We calculated the minimum direct gaps of 7 crystals that contain selenium with rSCAN, using GPAW 26.7.0. The table collects the results. Before these calculations, the structures had been relaxed with PBE+D3(BJ). Mean atomic mass is given for reference. It is determined by the formula, not computed.

```
crystal     structure  minimum direct gap (eV)  mean atomic mass (u)
ZrSn2Se2S4       P3m1                     1.42                  68.3
WSeS            P-6m2                     1.06                  98.3
Al4SeS3          P3m1                     2.72                  35.4
InSe              R3m                     0.66                  96.9
Cu2WSe2S2          P2                     1.56                  76.1
InSe            P-6m2                     0.66                  96.9
HfSeS          P6_3mc                     1.84                  96.5
```

Crystals with a larger minimum direct gap mostly have a lower mean atomic mass. HfSeS and ZrSn2Se2S4 go against this. HfSeS has the larger minimum direct gap, 1.84 eV to 1.42 eV, while its mean atomic mass of 96.5 u is higher than the 68.3 u of ZrSn2Se2S4.